This table gives density and lattice parameter a for 10 crystals of space group Fm-3m that contain oxygen. The values are not measured. They were calculated with TM, using VASP 6.6.1.

<table>
<tr><th>crystal</th><th>density (g/cm³)</th><th>a (Å)</th></tr>
<tr><td>Sr2TiRuO6</td><td>5.8</td><td>7.85</td></tr>
<tr><td>K2NbRuO6</td><td>5.0</td><td>7.89</td></tr>
<tr><td>K2ZrRuO6</td><td>4.7</td><td>8.02</td></tr>
<tr><td>Ba2ScTiO6</td><td>5.6</td><td>8.18</td></tr>
<tr><td>Ba2ZrTiO6</td><td>6.1</td><td>8.20</td></tr>
<tr><td>Ba2FePbO6</td><td>7.5</td><td>8.24</td></tr>
<tr><td>Ba2ScTaO6</td><td>7.1</td><td>8.25</td></tr>
<tr><td>Ba2ScSnO6</td><td>6.1</td><td>8.34</td></tr>
<tr><td>Ba2ScHfO6</td><td>6.8</td><td>8.36</td></tr>
<tr><td>Ba2ZrPbO6</td><td>7.2</td><td>8.50</td></tr>
</table>

Among these crystals, the lattice parameter a ranges from 7.85 Å for Sr2TiRuO6 to 8.50 Å for Ba2ZrPbO6. The density and the lattice parameter a tend to rise together: a higher density usually goes with a larger lattice parameter a. Ba2FePbO6 and Ba2ScHfO6 do not follow this tendency. Ba2FePbO6 has the higher density (7.5 g/cm³ against 6.8 g/cm³), but its lattice parameter a is smaller (8.24 Å against 8.36 Å). The 3 crystals that contain ruthenium have a mean lattice parameter a of 7.92 Å. The mean for the other crystals is 8.30 Å.